## Volume per atom, band gap, elastic constant C33 and elastic constant C44 for a set of crystals of space group P-6m2 that contain bromine

The table lists 7 crystals of space group P-6m2 that contain bromine with their volume per atom, band gap, elastic constant C33 and elastic constant C44. We calculate all values with PBEsol in VASP.

```
crystal,volume per atom (Å³),band gap (eV),C33 (GPa),C44 (GPa)
KSr2AsBr2,33.25,0.570,51,12.05
CsSn2AsBr2,32.37,0.000,63,19.64
RbSn2AsBr2,31.15,0.000,62,19.79
KSn2AsBr2,30.09,0.000,62,19.03
KTiPBr2,27.71,0.000,79,20.78
Zn2PBr,21.54,0.000,114,22.63
ScV2BrN2,12.66,0.000,413,31.98
```

At the top of the elastic constant C33 scale stands ScV2BrN2, with 413 GPa. At the bottom stands KSr2AsBr2, with 51 GPa. As a rule, a higher elastic constant C44 comes with a higher elastic constant C33. The rule is a tendency, not a law. CsSn2AsBr2 has an elastic constant C44 of 19.64 GPa and an elastic constant C33 of 63 GPa. RbSn2AsBr2 has a higher elastic constant C44, 19.79 GPa. Its elastic constant C33, 62 GPa, is nonetheless lower. This pair goes against the trend. The 4 crystals that contain arsenic have a mean elastic constant C33 of 60 GPa. The others have a mean of 202 GPa.